We calculated the work function, density of states near the Fermi level and surface energy of 11 films that contain gallium with PBE, running the calculations in VASP 6.6.1. The table gathers the results.

| crystal | crystal structure | film | work function (eV) | DOS within 0.2 eV of the Fermi level (states/eV per atom) | surface energy (J/m²) |
|---|---|---|---|---|---|
| GaSn(100) | I-4m2 | 13.9 Å | 4.10 | 0.4 | 0.3 |
| TiGa6W(010) | C2/m | 7.6 Å | 4.34 | 0.6 | 1.3 |
| LiHfGa(11-20) | P-6m2 | 6.6 Å | 3.98 | 1.2 | 1.4 |
| CaGa2(11-20) | P6/mmm | 6.5 Å | 3.88 | 1.0 | 1.0 |
| NbGa3(100) | I4/mmm | 7.7 Å | 4.40 | 0.6 | 1.5 |
| ZrGa3(100) | I4/mmm | 5.9 Å | 4.05 | 0.6 | 1.4 |
| Ga3Co(100) | P4_2/mnm | 6.3 Å | 4.22 | 0.8 | 1.4 |
| GaAlAs2(110) | P4/mmm | 13.4 Å | 4.66 | 0.6 | 0.4 |
| Ga2Au(111) | antifluorite | 7.2 Å | 4.06 | 0.4 | 0.6 |
| ZrGa2(010) | Cmmm | 13.0 Å | 3.86 | 0.4 | 1.2 |
| TaNbGa6(110) | Cmme | 11.5 Å | 4.26 | 0.5 | 1.2 |

Of all the crystals listed, GaAlAs2(110) has the largest work function and ZrGa2(010) the smallest work function, with 4.66 eV and 3.86 eV. For work function and surface energy, this table shows no clear relation. ZrGa3(100) and Ga2Au(111) have nearly the same work function, 4.05 eV and 4.06 eV, but clearly different surface energy: 1.4 J/m² against 0.6 J/m².